Listed below are 12 films with (10-11) faces together with their minimum direct gap and ionisation energy. These quantities were computed at the r2SCAN level, and the unnamed code was used for all calculations.

| crystal | crystal structure | film | minimum direct gap (eV) | ionisation energy (eV) |
|---|---|---|---|---|
| Sc6TeO12(10-11) | R-3 | 11.8 Å | 3.54 | 6.44 |
| TiZnO3(10-11) | R-3 | 4.2 Å | 3.52 | 6.53 |
| KSbO3(10-11) | R-3 | 4.5 Å | 3.24 | 5.93 |
| Hf2CN4(10-11) | P-3m1 | 14.2 Å | 3.14 | 5.75 |
| CaSnO3(10-11) | R-3 | 4.5 Å | 3.12 | 4.83 |
| ScInO3(10-11) | R-3 | 13.2 Å | 2.98 | 6.34 |
| ZnGeO3(10-11) | R-3 | 16.5 Å | 2.43 | 7.32 |
| Sc2O3(10-11) | P-3m1 | 10.3 Å | 1.85 | 3.59 |
| Ca2SF2(10-11) | P-3m1 | 9.0 Å | 1.48 | 2.37 |
| CaMg2Sb2(10-11) | P-3m1 | 10.6 Å | 1.42 | 5.14 |
| Si(10-11) | P6_3/mmc | 10.3 Å, H-capped | 1.39 | 4.75 |
| BaCd2As2(10-11) | P-3m1 | 10.4 Å | 0.66 | 4.57 |

In most cases, the minimum direct gap is larger where the ionisation energy is higher. Contrary to this tendency, ZnGeO3(10-11) has a higher ionisation energy than KSbO3(10-11) (7.32 eV against 5.93 eV), while its minimum direct gap is smaller (2.43 eV against 3.24 eV). The ionisation energy of CaSnO3(10-11) and Si(10-11) is almost the same (4.83 eV and 4.75 eV), but their minimum direct gap differs clearly (3.12 eV and 1.39 eV).